### Crystals that contain arsenic: estimated Vickers hardness, volume per atom and Debye temperature

We calculated the estimated Vickers hardness, volume per atom and Debye temperature of 9 crystals that contain arsenic with r2SCAN+D3(BJ)-ATM, using the unnamed code. The results are listed below.

| crystal | structure | estimated Vickers hardness (GPa) | volume per atom (Å³) | elastic Debye temperature (K) |
|---|---|---|---|---|
| In4SbAs3 | P-43m | 3.90 | 29.8 | 229.93 |
| GaIn3SbAs3 | Amm2 | 4.28 | 28.4 | 245.50 |
| InAs | zinc blende | 4.38 | 28.2 | 248.74 |
| In3AsP2 | Imm2 | 4.92 | 26.3 | 283.27 |
| Al3Sb2As | P3m1 | 5.26 | 26.9 | 321.79 |
| Al2SbAs | P3m1 | 5.69 | 25.8 | 342.27 |
| AlGaAsP | I2_12_12_1 | 7.63 | 21.3 | 426.69 |
| Al3AsP2 | P3m1 | 7.47 | 21.1 | 498.44 |
| Al3AsP2 | Imm2 | 7.48 | 21.1 | 498.63 |

Compared pair by pair, the crystal whose volume per atom is larger usually has the lower Debye temperature. Al3Sb2As and In3AsP2 run counter to this tendency. The volume per atom of Al3Sb2As (26.9 Å³) exceeds that of In3AsP2 (26.3 Å³), whereas the Debye temperature of Al3Sb2As (321.79 K) is higher than that of In3AsP2 (283.27 K).